### Computed lattice parameters c for crystals of the NiAs type

The following table holds lattice parameters c of 12 crystals of the NiAs type, as computed with PBE+D3(BJ) in Quantum ESPRESSO 7.5. The mean atomic mass follows from the formula of each crystal and is no output of the calculations.

| crystal | c (Å) | mean atomic mass (u) |
|---|---|---|
| AuHg | 5.47 | 199 |
| HgS | 6.63 | 116 |
| PbO | 6.32 | 112 |
| BaO | 6.61 | 77 |
| CdS | 6.42 | 72 |
| CuSe | 5.21 | 71 |
| InSe | 7.25 | 97 |
| SrO | 6.19 | 52 |
| CdAu | 5.47 | 155 |
| GaSe | 6.70 | 74 |
| BiSe | 8.41 | 144 |
| MgTe | 6.77 | 76 |

Among these crystals, BiSe shows the largest lattice parameter c (8.41 Å), while CuSe shows the smallest (5.21 Å). For this set, knowing the mean atomic mass tells us little about the lattice parameter c.